For 13 crystals of three elements, the volume per atom and density were calculated with r2SCAN using the unnamed plane-wave code, and the results are gathered in the following table. The mean atomic mass listed in the table is not a result of the calculations but follows directly from the chemical formula.

| crystal | structure | volume per atom (Å³) | mean atomic mass (u) | density (g/cm³) |
|---|---|---|---|---|
| CrWN2 | P-3m1 | 9.1 | 65.96 | 12.037 |
| Zr3HfO8 | Amm2 | 11.2 | 48.35 | 7.137 |
| Ta3W3C5 | Cm | 11.4 | 104.95 | 15.352 |
| Al2Ni5Pd | I4/mmm | 11.6 | 56.73 | 8.105 |
| V2Zn5In | C222 | 15.6 | 67.95 | 7.242 |
| Pt4GeSe5 | R-3m | 18.6 | 124.78 | 11.149 |
| Zn2SeS | P3m1 | 21.1 | 60.45 | 4.750 |
| SiPbP2 | I-42d | 22.7 | 74.31 | 5.441 |
| In2Au2Sn | P-3m1 | 23.8 | 148.46 | 10.366 |
| SiGe4Sn3 | Fmm2 | 26.8 | 84.34 | 5.226 |
| HfTiO4 | P-3m1 | 26.9 | 48.39 | 2.983 |
| Cd2SbCl | R3m | 33.3 | 95.51 | 4.766 |
| Y4As2Te3 | P-43m | 38.1 | 98.70 | 4.297 |

Within this set, Y4As2Te3 has the largest volume per atom, at 38.1 Å³, whereas CrWN2 has the smallest volume per atom, at 9.1 Å³. As a rough tendency, rather than a strict rule, the density is lower for those crystals whose volume per atom is larger.

Pt4GeSe5 runs against this tendency: its volume per atom of 18.6 Å³ is larger than that of Zr3HfO8 (11.2 Å³), yet its density, 11.149 g/cm³, is higher than the 7.137 g/cm³ found for Zr3HfO8. Since density is the mean atomic mass divided by the volume per atom, the heavier atoms of Pt4GeSe5, averaging 124.78 u against 48.35 u for Zr3HfO8, make it the denser of the two despite its larger volume per atom. Likewise, In2Au2Sn has a larger volume per atom than V2Zn5In, with 23.8 Å³ as opposed to 15.6 Å³, but its density is higher: 10.366 g/cm³ for In2Au2Sn and 7.242 g/cm³ for V2Zn5In. Although In2Au2Sn has the larger volume per atom, it is the denser of the two, because its atoms are heavier on average, with a mean atomic mass of 148.46 u against 67.95 u for V2Zn5In. A close match in volume per atom does not guarantee a similar density: Zr3HfO8 and Ta3W3C5, with 11.2 Å³ and 11.4 Å³, have a density of 7.137 g/cm³ and 15.352 g/cm³ respectively.